### Crystals of space group R-3m: computed net spin moment per atom and Poisson's ratio

For 7 crystals of space group R-3m, the net spin moment per atom and Poisson's ratio were calculated with PBEsol using the unnamed plane-wave code. The values are given below.

| crystal | net moment per atom (μB) | Poisson's ratio |
|---|---|---|
| Ti2Co3Ir3 | 0.2 | 0.27 |
| CoW | 0.2 | 0.39 |
| LiNiO2 | 0.2 | 0.38 |
| RePbF6 | 0.4 | 0.42 |
| KCrS2 | 0.8 | 0.25 |
| FeCoRuGe | 1.2 | 0.38 |
| Gd2C | 5.1 | 0.30 |

No clear relation between Poisson's ratio and net spin moment per atom is seen in this table.